### Computed volume per atom, Poisson's ratio and density for crystals of two elements

We calculated the volume per atom, Poisson's ratio and density of 9 crystals of two elements with rev-vdW-DF2, running the calculations in CP2K. The table gathers the results. The mean atomic mass in the table is not a result of the calculations. It follows directly from the chemical formula.

```
crystal  structure  mean atomic mass (u)  volume per atom (Å³)  Poisson's ratio  density (g/cm³)
InN      NiAs type                 64.41                  13.5           0.3982            7.916
Se3S         Im-3m                 67.24                  21.5           0.3879            5.188
CdO      rock salt                 64.20                  13.5           0.3409            7.902
SiO2        P6_222                 20.03                  13.8           0.3334            2.408
BaTe     rock salt                132.47                  43.6           0.2567            5.050
GeSe          R-3m                 75.80                  24.9           0.2364            5.055
LuH2      fluorite                 59.00                  10.3           0.2332            9.547
NbN         I4_1md                 53.46                  11.0           0.2076            8.067
GeTe          Pnma                100.11                  28.6           0.1533            5.814
```

Start by finding the ends of the range. InN has the highest Poisson's ratio in the table, 0.3982, and GeTe has the lowest Poisson's ratio, 0.1533. The density and the Poisson's ratio do not follow each other in any clear way across these crystals. For InN, the density is 7.916 g/cm³ and the Poisson's ratio is 0.3982. For NbN, the density is 8.067 g/cm³, close to that of InN, but the Poisson's ratio is 0.2076.